This table holds calculated maximum zone-centre phonon frequency without LO shift and mean nearest-neighbour distance of 11 crystals of the CsCl type. Method: LDA, program: GPAW 26.7.0.

| crystal | max. phonon at Γ, no LO shift (cm⁻¹) | mean nearest-neighbour distance (Å) |
|---|---|---|
| ZnCu | 217 | 2.49 |
| MnAl | 353 | 2.50 |
| RuSi | 238 | 2.51 |
| AlRh | 288 | 2.56 |
| ZnAg | 167 | 2.66 |
| HfRu | 173 | 2.76 |
| HfZn | 170 | 2.79 |
| LuIr | 134 | 2.84 |
| LuMg | 234 | 3.13 |
| TlBr | 47 | 3.32 |
| SrTl | 98 | 3.42 |

Mean nearest-neighbour distance ranges from 2.49 Å for ZnCu to 3.42 Å for SrTl. Crystals with a larger mean nearest-neighbour distance mostly have a lower maximum zone-centre phonon frequency without LO shift. The trend fails for LuMg against ZnAg. Mean nearest-neighbour distance: 3.13 Å and 2.66 Å. Maximum zone-centre phonon frequency without LO shift: 234 cm⁻¹ and 167 cm⁻¹. So LuMg has the larger mean nearest-neighbour distance, yet its maximum zone-centre phonon frequency without LO shift is higher. The mean nearest-neighbour distance barely separates ZnCu from MnAl (2.49 Å, 2.50 Å). The maximum zone-centre phonon frequency without LO shift does: 217 cm⁻¹ for ZnCu, 353 cm⁻¹ for MnAl.